### Results for crystals that contain silver: bulk modulus and elastic constant C44

Using SevenNet-l3i5 in SevenNet 0.13.0, we calculate the bulk modulus and elastic constant C44 for each of 10 crystals that contain silver. The table shows the values.

```
crystal,structure,bulk modulus (GPa),C44 (GPa)
K5AgSe3,P-62m,20,2
Ag3Bi2SbSe6,P-3m1,56,16
LaAgO2,R-3m,95,10
Sr2AgO4,I4/mmm,100,37
AlAgAu,R3m,103,21
InAgO2,R-3m,111,11
ScAgO2,R-3m,124,10
Ag3W,I4/mmm,133,61
CoCuAgIr,P3m1,175,43
NbAgRu2,Heusler,215,44
```

As a tendency, the table pairs a higher elastic constant C44 with a higher bulk modulus. Sr2AgO4 and ScAgO2 go against this tendency. The elastic constant C44 of Sr2AgO4 is higher (37 GPa against 10 GPa), yet its bulk modulus is lower (100 GPa against 124 GPa). K5AgSe3 gives the lowest elastic constant C44 we find in this table, 2 GPa, while Ag3W gives the highest elastic constant C44, 61 GPa.